# Bulk modulus, density and shear modulus across a set of crystals of space group Pmn2_1

The table lists 12 crystals of space group Pmn2_1 together with their bulk modulus, density and shear modulus, as calculated with MACE-MPA-0 in MACE.

\begin{tabular}{lrrr}
\hline
crystal & bulk modulus (GPa) & density (g/cm³) & shear modulus (GPa) \\
\hline
RuAsP & 181 & 7.25 & 112.4 \\
PtIrSi2 & 213 & 12.39 & 88.9 \\
NiIrSi2 & 191 & 9.48 & 86.7 \\
Ti2PdPtSi2 & 178 & 8.40 & 83.4 \\
Ti2NiIrSi2 & 179 & 7.93 & 81.4 \\
PdIrSi2 & 177 & 10.05 & 76.8 \\
HfNiSi2 & 154 & 8.68 & 66.0 \\
BeCdO2 & 134 & 5.95 & 63.6 \\
Ru2SbP & 160 & 9.31 & 62.6 \\
LaLu2AlO6 & 123 & 7.62 & 50.1 \\
CoAuSi2 & 157 & 9.21 & 44.7 \\
CaMgO2 & 83 & 2.86 & 32.7 \\
\hline
\end{tabular}

None of the other crystals reaches the shear modulus of RuAsP, which is 112.4 GPa, and none goes below that of CaMgO2, which is 32.7 GPa. Where the shear modulus is higher, the bulk modulus is usually higher too. HfNiSi2 and Ru2SbP go against this. The shear modulus of HfNiSi2 is higher (66.0 GPa versus 62.6 GPa), but its bulk modulus, 154 GPa, is lower than the 160 GPa of Ru2SbP. The mean shear modulus is 48.8 GPa among the 3 crystals that contain oxygen and 78.1 GPa among those that don't. The series NiIrSi2 86.7 GPa, PdIrSi2 76.8 GPa, PtIrSi2 88.9 GPa changes one element down a group, but the shear modulus goes up at some steps and down at others.

These calculations don't settle whether each crystal can be made. A few of them exist only on paper so far.